Comparing crystals of space group P4/mmm by net spin moments per atom

The following table holds results for 9 crystals of space group P4/mmm, namely their net spin moments per atom. These were computed with PBE+U in VASP. The crystal structures used here were relaxed beforehand with PBEsol. No calculation is involved in the mean atomic mass, which is obtained from the formula.

```
crystal    mean atomic mass (u)  net moment per atom (μB)
CaFeO2                    31.98                      0.97
PrBi2IO4                  93.72                      0.25
CaCoO2                    32.75                      0.63
La2HfMnO6                 60.72                      0.46
PrBi2BrO4                 87.85                      0.25
La2AlFeO6                 45.66                      0.50
ZnCoPb2O4                 75.34                      0.34
PrBi2ClO4                 82.29                      0.25
Ba2NbFeO6                 51.94                      0.50
```

Among the crystals, 3 contain praseodymium. Their mean net spin moment per atom is 0.25 μB, compared with 0.57 μB for the remaining ones. As a general tendency, the mean atomic mass and the net spin moment per atom move in opposite directions: crystals whose mean atomic mass is higher usually have a smaller net spin moment per atom.

It should be kept in mind that some of these crystals exist only on paper, and calculations of this kind cannot show whether all of them can be made.